## Results for crystals that contain aluminium: linear thermal expansion coefficient at 300 K and c-axis Drude plasma energy

We ran PBEsol calculations in VASP for 12 crystals that contain aluminium, and the table gives their linear thermal expansion coefficient at 300 K and c-axis Drude plasma energy.

```
crystal    structure  linear thermal expansion at 300 K (×10⁻⁶/K)  c-axis Drude plasma energy (eV)
Al3PN2          P3m1                                         2.82                            2.474
SrAl4         I4/mmm                                        15.12                            2.746
Al3Ru2        I4/mmm                                         8.10                            2.956
Al3CoCu         P3m1                                        10.27                            3.831
Al3Ni2         P-3m1                                         9.87                            4.584
Al3NiPtRh       P4mm                                        11.47                            5.384
NbAlRh2       P4/mmm                                         8.04                            6.578
AlAg            R-3m                                        17.66                            7.111
AlRh       NiAs type                                         9.79                            7.810
AlCuAg          P3m1                                        17.79                            8.148
Al3Ag          P-6m2                                        18.70                            8.914
Al3Ag         I4/mmm                                        21.60                            9.857
```

Al3Ag (I4/mmm) tops the table in linear thermal expansion coefficient at 300 K with 21.60 ×10⁻⁶/K, while Al3PN2 comes last with 2.82 ×10⁻⁶/K. The linear thermal expansion coefficient at 300 K and the c-axis Drude plasma energy tend to rise together: a larger linear thermal expansion coefficient at 300 K usually comes with a higher c-axis Drude plasma energy. SrAl4 and NbAlRh2 go against this. The linear thermal expansion coefficient at 300 K is 15.12 ×10⁻⁶/K for SrAl4 and 8.04 ×10⁻⁶/K for NbAlRh2, while the c-axis Drude plasma energy is 2.746 eV for SrAl4 and 6.578 eV for NbAlRh2, so SrAl4 has the lower c-axis Drude plasma energy despite its larger linear thermal expansion coefficient at 300 K. The same happens for Al3NiPtRh and AlRh. Although Al3NiPtRh has the larger linear thermal expansion coefficient at 300 K of the two (11.47 ×10⁻⁶/K for Al3NiPtRh, 9.79 ×10⁻⁶/K for AlRh), its c-axis Drude plasma energy is lower, with 5.384 eV against 7.810 eV for AlRh. Of the crystals in the table, 4 contain silver. Their mean linear thermal expansion coefficient at 300 K is 18.94 ×10⁻⁶/K, and that of the others is 9.43 ×10⁻⁶/K.